The following table holds calculated values of the minimum direct gaps for 15 crystals that contain boron. The calculations were done with HSE06@PBE in GPAW. The crystal structures had been relaxed with rev-vdW-DF2 before these calculations were made. No calculation was needed for the mean atomic mass, since it follows from the formula.

| crystal | minimum direct gap (eV) | mean atomic mass (u) |
|---|---|---|
| B8PN7 (Fmm2) | 3.2 | 13.5 |
| B6PN5 (P-62m) | 1.9 | 13.8 |
| AlB3N4 (Pm) | 5.0 | 14.4 |
| AlB3N4 (Pmm2) | 4.1 | 14.4 |
| BP (wurtzite) | 3.6 | 20.9 |
| GaB3PN3 (Pmm2) | 2.6 | 21.9 |
| AlB3P4 (Pmm2) | 1.7 | 22.9 |
| GaB3P2N2 (P3m1) | 1.1 | 24.0 |
| Al2B2AsN3 (Pmm2) | 2.0 | 24.1 |
| InB3N4 (C2/m) | 1.3 | 25.4 |
| AlB3As2N2 (Pmm2) | 1.7 | 29.7 |
| In3B5N8 (Pmm2) | 1.5 | 31.9 |
| InBN2 (Amm2) | 1.6 | 38.4 |
| AlB3As4 (Pmm2) | 1.5 | 44.9 |
| AlBAs2 (Pmm2) | 1.3 | 46.9 |

The mean atomic mass and the minimum direct gap broadly run in opposite directions: the crystals with a higher mean atomic mass mostly have a smaller minimum direct gap. An exception is seen with InBN2 and GaB3P2N2: InBN2 has the higher mean atomic mass (38.4 u against 24.0 u), yet its minimum direct gap (1.6 eV) is larger than that of GaB3P2N2 (1.1 eV). When one element is exchanged for heavier members of the same group, as in AlB3N4 (Pmm2) 4.1 eV, AlB3P4 1.7 eV, AlB3As4 1.5 eV, the minimum direct gap falls at each step.